# Values of longitudinal speed of sound, shear modulus and elastic constant C12 for crystals of four elements

Values of longitudinal speed of sound, shear modulus and elastic constant C12 are given for 11 crystals of four elements. They were obtained from r2SCAN calculations run in the unnamed code.

| crystal | longitudinal speed of sound (km/s) | shear modulus (GPa) | C12 (GPa) |
|---|---|---|---|
| Cd5HgSe3S3 (P3m1) | 3.70 | 15.75 | 44.34 |
| SrNiWAs2 (I-4m2) | 3.78 | 24.64 | 71.84 |
| BaSrMn2F12 (R-3m) | 4.72 | 28.00 | 47.21 |
| Mn2FeC6N6 (P-31m) | 6.53 | 31.44 | 45.07 |
| ZnCu2GeS4 (I-42m) | 5.49 | 37.10 | 68.95 |
| Al4SbAs2P (P-42m) | 6.01 | 42.50 | 52.90 |
| LuGaIn2O6 (P-6m2) | 5.82 | 59.67 | 170.32 |
| HfTa2SiC4 (P3m1) | 5.51 | 72.50 | 127.60 |
| Ba2ZrTiO6 (P4/mmm) | 7.15 | 107.76 | 95.39 |
| LaYGa2O6 (P4/mmm) | 7.23 | 113.71 | 133.71 |
| TiTaNb2C4 (I-4m2) | 8.33 | 224.81 | 123.13 |

The elastic constant C12 is highest for LuGaIn2O6 and lowest for Cd5HgSe3S3, at 170.32 GPa and 44.34 GPa respectively. A higher elastic constant C12 mostly goes with a higher shear modulus in these crystals.

The trend does not hold for LuGaIn2O6 relative to TiTaNb2C4: elastic constant C12 170.32 GPa against 123.13 GPa, shear modulus 59.67 GPa against 224.81 GPa. The crystal with the higher elastic constant C12 thus has the lower shear modulus. Comparison of SrNiWAs2 with Mn2FeC6N6 gives a further exception. For elastic constant C12, SrNiWAs2 gives 71.84 GPa and Mn2FeC6N6 gives 45.07 GPa, so SrNiWAs2 has the higher elastic constant C12. For shear modulus, SrNiWAs2 gives 24.64 GPa and Mn2FeC6N6 gives 31.44 GPa, so the shear modulus of SrNiWAs2 is lower. Averaged over the 3 crystals that contain oxygen, the elastic constant C12 is 133.14 GPa. The average over the others is 72.63 GPa.